## Summary of maximum gap near the Fermi level and distance to the site's neighbours for tin-doped crystals that contain antimony

The following table summarises maximum gap near the Fermi level and distance to the site's neighbours for 8 tin-doped crystals that contain antimony. The values were computed in GPAW 26.7.0 at the PBEsol level.

```
crystal	crystal structure	defect	max. gap near the Fermi level (eV)	mean distance to neighbours (Å)
Al3SbAsP	P3m1	Sn-doped, cell of 24 atoms	0.3	2.5934
Bi2Sb2Te5Se	–	Sn-doped, sheet, cell of 20 atoms	0.5	3.0290
GeBiSbTe4	–	Sn-doped, sheet, cell of 28 atoms	0.5	3.0750
Al3Sb2P	Imm2	Sn-doped, cell of 30 atoms	0.7	2.6345
InAlSb2	P3m1	Sn-doped, cell of 36 atoms	0.4	2.6891
LaFeSb2O6	R3	Sn-doped, cell of 30 atoms	0.3	2.4264
AlSb	wurtzite	Sn-doped, −0.75% biaxial strain in the (0001) plane, cell of 36 atoms	0.9	2.6318
B3SbAs2	P3m1	Sn-doped, cell of 24 atoms	0.6	2.2328
```

For Sn-doped GeBiSbTe4, a distance to the site's neighbours of 3.0750 Å is obtained, the largest in the table. The smallest, 2.2328 Å, is obtained for Sn-doped B3SbAs2. A clear connection between the distance to the site's neighbours and the maximum gap near the Fermi level is not apparent in these data.